**Data for crystals of space group Cm: formation energy, volume per atom, density and band gap**

The table below lists the formation energy, volume per atom, density and band gap of 8 crystals of space group Cm, as calculated with r2SCAN in VASP.

```
crystal        formation energy (eV/atom)  volume per atom (Å³)  density (g/cm³)  band gap (eV)
Al4AsP3                            -0.715                 21.05             2.72            1.8
Ti3VO8                             -3.188                 11.85             3.77            0.8
VZnAsO6                            -1.841                 11.91             4.45            2.4
Al2GaIn2SbAs4                      -0.419                 26.22             4.91            0.8
Cd3TeSeS                           -0.683                 29.65             5.37            1.0
Pd6Pt2SiGe7                        -0.463                 16.05            10.12            0.0
W2GeSn3                             0.417                 18.45            11.95            0.0
ZrHf5CN5                           -1.892                 11.74            12.56            0.0
```

ZrHf5CN5 is found to have the highest density in the table (12.56 g/cm³), while Al4AsP3 has the lowest (2.72 g/cm³). Crystals with a larger band gap mostly have a lower density. An exception is found in Cd3TeSeS and Ti3VO8: Cd3TeSeS has the larger band gap of the two (1.0 eV against 0.8 eV), yet its density is higher than that of Ti3VO8 (5.37 g/cm³ against 3.77 g/cm³). Averaged over the 3 crystals that contain arsenic, the density is 4.03 g/cm³, and averaged over the others, 8.75 g/cm³.